Log entry, silicon-doped crystals: maximum gap near the Fermi level, substitution energy, distance to the site's neighbours and change in volume per atom

We ran PBEsol calculations in the unnamed plane-wave code on 9 silicon-doped crystals and collected their maximum gap near the Fermi level, substitution energy, distance to the site's neighbours and change in volume per atom in the table below.

| crystal | crystal structure | defect | max. gap near the Fermi level (eV) | substitution energy (eV) | mean distance to neighbours (Å) | change in volume (%) |
|---|---|---|---|---|---|---|
| Ba2In2O5 | Ima2 | Si-doped, cell of 36 atoms | 0.7 | -2.18 | 1.979 | -2.88 |
| HfSn3O8 | C222 | Si-doped, cell of 48 atoms | 2.1 | -1.90 | 1.859 | -2.47 |
| ZnCu2GeS4 | I-42m | Si-doped, cell of 40 atoms | 0.5 | -0.82 | 2.164 | -0.69 |
| ZnGeAs2 | I-42d | Si-doped, cell of 40 atoms | 0.3 | -0.17 | 2.373 | -0.49 |
| MgGa2GeN4 | I-4 | Si-doped, cell of 40 atoms | 2.0 | -0.31 | 1.778 | -0.06 |
| AlAuAsBr | Cc | Si-doped, cell of 32 atoms | 0.8 | 1.88 | 2.579 | 0.10 |
| ZnSnP2 | I-42d | Si-doped, cell of 32 atoms | 0.5 | 1.36 | 2.473 | 0.29 |
| AlGa5P6 | C222 | Si-doped, cell of 24 atoms | 1.1 | 1.75 | 2.384 | 0.68 |
| MgScGaSnN4 | Pm | Si-doped, cell of 32 atoms | 0.5 | 3.65 | 2.505 | 4.34 |

There is a rough trend in the table: a higher substitution energy mostly comes with a larger change in volume per atom. An exception to watch for is Si-doped ZnGeAs2. Its substitution energy of -0.17 eV is above the -0.31 eV of Si-doped MgGa2GeN4, and still its change in volume per atom (-0.49 %) is smaller than that of Si-doped MgGa2GeN4 (-0.06 %). No crystal in the table has a substitution energy above that of Si-doped MgScGaSnN4 (3.65 eV) or below that of Si-doped Ba2In2O5 (-2.18 eV). The defect energies refer to neutral defects, with atoms exchanged with the pure elements.